This entry records work function and density of states near the Fermi level for 8 films with (0001) faces. None of the values are measured: each comes from a PBEsol calculation in PySCF 2.15.1. These runs used structures relaxed previously with PBE.

```
crystal       crystal structure                     film  work function (eV)  DOS within 0.2 eV of the Fermi level (states/eV per atom)
LiAg2(0001)               P-3m1                   13.7 Å               4.133                                                      0.291
GaInP2(0001)                  –  13 Å, In at the surface               4.891                                                      0.546
TaSi2(0001)              P6_222                    6.6 Å               4.534                                                      0.867
Ru(0001)                    hcp                    6.4 Å               5.249                                                      0.932
W3Mo(0001)                 R-3m                    5.5 Å               4.238                                                      0.952
PtRu(0001)                    –   9 Å, Pt at the surface               5.693                                                      0.978
NiPdIr(0001)                  –  13 Å, Pd at the surface               5.151                                                      1.435
NiIr2(0001)                   –  13 Å, Ir at the surface               5.842                                                      1.448
```

The density of states near the Fermi level is highest for NiIr2(0001) (1.448 states/eV per atom) and lowest for LiAg2(0001) (0.291 states/eV per atom). By and large, the density of states near the Fermi level rises with the work function. Crystals whose work function is larger tend to have a density of states near the Fermi level that is higher. Compare GaInP2(0001) and W3Mo(0001). Although GaInP2(0001) has the larger work function (4.891 eV, with 4.238 eV for W3Mo(0001)), its density of states near the Fermi level is lower, at 0.546 states/eV per atom against 0.952 states/eV per atom.